Crystals that contain oxygen and their band gap, mean nearest-neighbour distance, density and maximum zone-centre phonon frequency without LO shift

The table lists 10 crystals that contain oxygen. For each, it gives the band gap, mean nearest-neighbour distance, density and maximum zone-centre phonon frequency without LO shift. All values were calculated with r2SCAN+rVV10 in VASP 6.6.1.

| crystal | structure | band gap (eV) | mean nearest-neighbour distance (Å) | density (g/cm³) | max. phonon at Γ, no LO shift (cm⁻¹) |
|---|---|---|---|---|---|
| FeH2O2 | P-3m1 | 0.853 | 1.2002 | 3.72 | 3747.1 |
| AgIO4 | I-42m | 0.326 | 1.8891 | 5.44 | 810.8 |
| CO | P2_13 | 6.339 | 1.1353 | 1.21 | 2183.8 |
| SrTiO3 | cubic perovskite | 2.271 | 2.1137 | 5.12 | 553.6 |
| CO2 | Cmce | 7.156 | 1.1673 | 1.86 | 2409.4 |
| MgZrGe2O5 | P3m1 | 1.279 | 2.0208 | 4.19 | 750.6 |
| SnO | Pmn2_1 | 1.632 | 2.1240 | 5.92 | 519.1 |
| KMgBO3 | P6_3/mmc | 4.991 | 1.7169 | 3.12 | 1191.5 |
| NiH2O2 | P-3m1 | 2.544 | 1.1869 | 4.14 | 3752.1 |
| RbMgBO3 | P6_3/mmc | 4.985 | 1.7432 | 4.06 | 1132.7 |

NiH2O2 has the highest maximum zone-centre phonon frequency without LO shift in the table, at 3752.1 cm⁻¹. SnO has the lowest, at 519.1 cm⁻¹. There is an inverse trend here. Where the mean nearest-neighbour distance is larger, the maximum zone-centre phonon frequency without LO shift is mostly lower. FeH2O2 and CO break this trend. FeH2O2 has the larger mean nearest-neighbour distance of the two, 1.2002 Å against 1.1353 Å. Yet its maximum zone-centre phonon frequency without LO shift is higher: 3747.1 cm⁻¹ against 2183.8 cm⁻¹. The mean nearest-neighbour distance of CO2 is 1.1673 Å. The mean nearest-neighbour distance of NiH2O2 is 1.1869 Å, nearly the same. The maximum zone-centre phonon frequency without LO shift is 2409.4 cm⁻¹ for CO2 and 3752.1 cm⁻¹ for NiH2O2.